Below are the lattice parameter c, band gap and net spin moment per atom of 9 crystals of space group R3c that contain oxygen, all calculated with r2SCAN in the unnamed plane-wave code.

| crystal | c (Å) | band gap (eV) | net moment per atom (μB) |
|---|---|---|---|
| ScCrO3 | 13.696 | 2.67 | 0.0 |
| CrBiO3 | 13.558 | 2.28 | 0.0 |
| TiCrO3 | 13.961 | 0.00 | 0.0 |
| VCrO3 | 13.792 | 0.00 | 0.2 |
| TiNiO3 | 13.815 | 2.00 | 0.4 |
| MgRuO3 | 13.725 | 0.00 | 0.4 |
| VFeO3 | 13.817 | 0.00 | 0.6 |
| TiMnO3 | 13.770 | 1.35 | 1.0 |
| GdGaO3 | 13.052 | 4.51 | 1.4 |

Where the lattice parameter c is larger, the band gap tends to be smaller. Against this, TiNiO3 has a larger lattice parameter c than MgRuO3 (13.815 Å against 13.725 Å), while its band gap is larger: 2.00 eV against 0.00 eV.